# Worked example: outward shift of the neighbours and defect formation energy of antimony vacancies in crystals that contain antimony

We start from 17 antimony vacancies in crystals that contain antimony. For each of them the table gives the outward shift of the neighbours and defect formation energy, calculated at the r2SCAN level with VASP 6.6.1.

| crystal | crystal structure | defect | mean outward shift of neighbours (Å) | defect formation energy (eV) |
|---|---|---|---|---|
| AlB4Sb4N | R3m | Sb vacancy (site 4 of 4), cell of 29 atoms | 0.072 | 4.9 |
| IrSb3 | Im-3 | Sb vacancy, cell of 31 atoms | 0.051 | 3.9 |
| Zr2CuSb3 | P-4m2 | Sb vacancy (8-fold site), cell of 23 atoms | 0.017 | 3.3 |
| Mg3Sb2P4 | P-43m | Sb vacancy (site 1 of 2), cell of 35 atoms | 0.012 | −1.2 |
| InB4Sb4P | I-4 | Sb vacancy, cell of 29 atoms | 0.008 | 1.6 |
| Na2SrCdSb2 | Pmc2_1 | Sb vacancy (next to 2 Cd, 6 Na and 1 Sr), cell of 23 atoms | −0.015 | 2.3 |
| LaAgSb2 | P4/nmm | Sb vacancy (8-fold site), cell of 31 atoms | −0.015 | 1.3 |
| La2MnSb4 | P-4m2 | Sb vacancy (site 2 of 3), cell of 27 atoms | −0.016 | 1.3 |
| Hf2GaSb3 | P-4m2 | Sb vacancy (8-fold site), cell of 23 atoms | −0.076 | 2.3 |
| AlGaIn4Sb6 | Pm | Sb vacancy (next to 1 Al, 1 Ga and 2 In), cell of 23 atoms | −0.092 | 2.8 |
| LiMgSb | half-Heusler | Sb vacancy, cell of 23 atoms | −0.122 | 2.7 |
| AlGa2Sb3 | P3m1 | Sb vacancy (next to 3 Al and 1 Ga), cell of 23 atoms | −0.157 | 3.6 |
| Al3SbP2 | Cc | Sb vacancy, cell of 35 atoms | −0.227 | 3.7 |
| Al4SbAs2P | Pmm2 | Sb vacancy, cell of 31 atoms | −0.245 | 3.2 |
| AlInSbN | R3m | Sb vacancy, cell of 27 atoms | −0.450 | 0.8 |
| Ga2SbAs | P-4m2 | Sb vacancy, cell of 31 atoms | −0.482 | 2.7 |
| InAlSb2 | R3m | Sb vacancy (next to 3 Al and 1 In), cell of 27 atoms | −0.684 | 3.6 |

Of the crystals in the table, the Sb vacancy in AlB4Sb4N has the highest defect formation energy, 4.9 eV, and the Sb vacancy in Mg3Sb2P4 has the lowest, −1.2 eV. Sorting the crystals by defect formation energy does not bring any order into the outward shift of the neighbours. The defect energies are for neutral defects, with atoms exchanged with the pure elements.